**The density and volume per atom of crystals that contain lanthanum**

Below are calculated density and volume per atom for 18 crystals that contain lanthanum. The calculations used PBE and ran in CP2K. The mean atomic mass is bookkeeping. It follows from the formula of each crystal.

| crystal | density (g/cm³) | mean atomic mass (u) | volume per atom (Å³) |
|---|---|---|---|
| LaHS (P4/nmm) | 5.22 | 57.3 | 18.25 |
| LaPd2Si (R-3m) | 7.65 | 95.0 | 20.61 |
| La2Nb2O9 (C2/m) | 5.14 | 46.7 | 15.11 |
| LaLuO3 (cubic perovskite) | 7.83 | 72.4 | 15.35 |
| La2ZnP2Te (P-6m2) | 4.34 | 88.8 | 33.98 |
| La2Ge (P6_3/mmc) | 6.58 | 116.8 | 29.49 |
| LaYTa2O8 (C2) | 7.50 | 59.8 | 13.25 |
| La3InN (Pm-3m) | 6.54 | 109.1 | 27.69 |
| LaCo2B2 (I4/mmm) | 6.93 | 55.7 | 13.34 |
| LaAlGe (I4_1md) | 5.53 | 79.5 | 23.87 |
| LaAl3 (P6_3/mmc) | 4.06 | 55.0 | 22.45 |
| LaNiSi2 (Cmcm) | 5.77 | 63.4 | 18.26 |
| CsLaSi4 (Pmmm) | 3.69 | 64.0 | 28.81 |
| NaLaSn2O6 (Amm2) | 5.93 | 49.5 | 13.88 |
| LaZn2Pt3 (Cmmm) | 12.69 | 142.5 | 18.65 |
| LaScTa2O8 (C2) | 7.37 | 56.1 | 12.64 |
| LaGa2Pd (Cmmm) | 7.30 | 96.2 | 21.89 |
| LaTe (rock salt) | 6.43 | 133.3 | 34.39 |

The volume per atom ranges from 12.64 Å³ for LaScTa2O8 up to 34.39 Å³ for LaTe. Sort the crystals by mean atomic mass, and the volume per atom mostly climbs along with it. LaLuO3 and LaAl3 go against the trend. The mean atomic mass is 72.4 u for LaLuO3 and 55.0 u for LaAl3. But the volume per atom is 15.35 Å³ for LaLuO3 and 22.45 Å³ for LaAl3, so it is smaller for LaLuO3. 5 crystals in the table contain oxygen. Their mean volume per atom is 14.05 Å³. For the rest, it is 23.98 Å³. Similar mean atomic mass does not mean similar volume per atom. LaNiSi2 and CsLaSi4 show this, with a mean atomic mass of 63.4 u and 64.0 u but a volume per atom of 18.26 Å³ and 28.81 Å³.